**Table of density and density of states near the Fermi level for crystals that contain calcium**

Below are the density and density of states near the Fermi level of 12 crystals that contain calcium, all computed with PBEsol using VASP 6.6.1.

```
crystal     structure  density (g/cm³)  DOS within 0.2 eV of the Fermi level (states/eV per atom)
Ca2FeCuO4      P4/mmm             4.74                                                        0.4
Ca2RuPbO6      P4/mmm             6.02                                                        0.3
CaCuO2           Cmcm             4.55                                                        0.2
CaCoNiSn2       I-4m2             6.66                                                        0.7
BaCaTa2O6       I-42m             8.05                                                        0.2
CaSi2Ge2        P-3m1             3.87                                                        0.3
SrCaZrMoO6       Pmmm             5.23                                                        0.3
Ca2CrNiO6      P4/mmm             4.67                                                        0.5
Ca2TaBiO6      P4/mmm             6.34                                                        0.1
Ca2Ga3Pb3       P-4m2             7.80                                                        0.4
CaTiCd4Sb4       P2/m             6.57                                                        0.4
CaCoSeO          Cmcm             5.20                                                        0.7
```

Across these crystals, density of states near the Fermi level and density do not follow each other in any clear way. At 8.05 g/cm³, the density of BaCaTa2O6 is the highest in the table. At 3.87 g/cm³, that of CaSi2Ge2 is the lowest.